Computed net spin moments per atom of crystals that contain iron

This table holds calculated net spin moments per atom for 18 crystals that contain iron. The calculations used WC and were run in SIESTA. The geometries come from a prior relaxation carried out with PBEsol. The mean atomic mass is fixed by the formula of each crystal, so it is not an output of the calculations.

```
crystal	structure	mean atomic mass (u)	net moment per atom (μB)
FeNi2W7	Amm2	146.0	0.2
MnFeCoNi	Pmmm	57.1	0.0
Ta4FeS8	F-43m	79.7	0.3
MnFeNi9Pt	P4mm	69.5	1.0
FeTe	Cmcm	91.7	0.0
MnFe3CoNi3	Pmm2	57.2	1.8
Ti4FeS8	F-43m	38.8	0.2
FeCo	Cmm2	57.4	2.1
FeCoNiPt	Pmmm	92.1	1.4
LaAl2FeO6	I-42m	34.5	0.5
MnFeCoNi9	P4mm	58.2	1.1
Fe2O3	R-3c	31.9	0.4
FeCoNi2	Pmm2	58.0	1.4
La4Mn3FeSi4	Pmm2	74.1	0.5
LiAlFe4Se8	F-43m	63.5	0.3
FeNi	WC type	57.3	1.6
Fe3NiP2	Pmn2_1	48.0	0.6
FeNi3	R-3m	58.0	1.1
```

A pair with almost equal mean atomic mass is FeCo and FeNi3, at 57.4 u and 58.0 u. Their net spin moment per atom differs clearly, at 2.1 μB and 1.1 μB. There is no clear trend linking the mean atomic mass to the net spin moment per atom in these results. For the crystals that contain cobalt, 6 in all, the mean net spin moment per atom comes to 1.3 μB, against 0.6 μB for the remaining ones.